Crystals of space group P3m1: calculated lattice parameter a, density and density of states near the Fermi level

The table below lists the lattice parameter a, density and density of states near the Fermi level of 11 crystals of space group P3m1, calculated with optB88-vdW in CP2K. The column with the mean atomic mass is derived from the formula and not from any calculation.

<table>
<tr><th>crystal</th><th>a (Å)</th><th>mean atomic mass (u)</th><th>density (g/cm³)</th><th>DOS within 0.2 eV of the Fermi level (states/eV per atom)</th></tr>
<tr><td>Nb2Mo2CN3</td><td>2.9421</td><td>54</td><td>8.25</td><td>0.427</td></tr>
<tr><td>HfW2CN2</td><td>3.0733</td><td>98</td><td>15.02</td><td>0.439</td></tr>
<tr><td>HfTa2CN2</td><td>3.1614</td><td>97</td><td>14.42</td><td>0.369</td></tr>
<tr><td>Re2TeSe3</td><td>3.4649</td><td>123</td><td>8.97</td><td>1.055</td></tr>
<tr><td>SnGeSiC</td><td>3.7680</td><td>58</td><td>4.98</td><td>0.043</td></tr>
<tr><td>Zr2TeSeS2</td><td>3.7775</td><td>76</td><td>4.89</td><td>0.219</td></tr>
<tr><td>TiTaMo</td><td>4.5041</td><td>108</td><td>10.69</td><td>1.165</td></tr>
<tr><td>GaAuPd2Sn</td><td>4.5224</td><td>120</td><td>10.18</td><td>0.499</td></tr>
<tr><td>TaWMo</td><td>4.5334</td><td>154</td><td>15.36</td><td>0.490</td></tr>
<tr><td>InAuPd2Sn</td><td>4.5570</td><td>129</td><td>10.47</td><td>0.460</td></tr>
<tr><td>CdHgAsCl</td><td>4.5580</td><td>106</td><td>5.57</td><td>0.170</td></tr>
</table>

Among these crystals, TiTaMo has the highest density of states near the Fermi level, at 1.165 states/eV per atom, and SnGeSiC the lowest, at 0.043 states/eV per atom. For most pairs of crystals, the one with the higher mean atomic mass also has the higher density of states near the Fermi level. TaWMo and TiTaMo run against this tendency. TaWMo has the higher mean atomic mass of the two (154 u and 108 u), while its density of states near the Fermi level is lower (0.490 states/eV per atom and 1.165 states/eV per atom).